The table below contains 8 crystals that contain bromine, together with their volume per atom, density and effective electron mass as calculated in SIESTA with PBE+D3.

| crystal | volume per atom (Å³) | density (g/cm³) | electron mass (mₑ) |
|---|---|---|---|
| K2SnPbBr6 (P4/mmm) | 40.08 | 3.7 | 0.15 |
| Cs2SnPbBr5Cl (Amm2) | 39.22 | 4.3 | 0.16 |
| KBr (rock salt) | 36.71 | 2.7 | 0.39 |
| KLiBr2 (P4/mmm) | 29.59 | 2.9 | 0.42 |
| Na6CdBr8 (Fm-3m) | 27.76 | 3.5 | 0.43 |
| K3LiBr4 (Pm-3m) | 33.28 | 2.8 | 0.45 |
| Cs2LiBiBr6 (Fm-3m) | 35.52 | 4.5 | 0.49 |
| Cd2Bi2BrClO4 (Pm) | 20.47 | 6.7 | 0.58 |

The effective electron mass is largest for Cd2Bi2BrClO4, at 0.58 mₑ, and smallest for K2SnPbBr6, at 0.15 mₑ. The table shows a tendency for the volume per atom to be smaller in crystals whose effective electron mass is larger. An exception is found in Cs2LiBiBr6 and KLiBr2: although the effective electron mass of Cs2LiBiBr6 is larger (0.49 mₑ against 0.42 mₑ), its volume per atom is larger than that of KLiBr2 (35.52 Å³ against 29.59 Å³). These calculations say nothing about whether each crystal can be made. Some of them exist only on paper.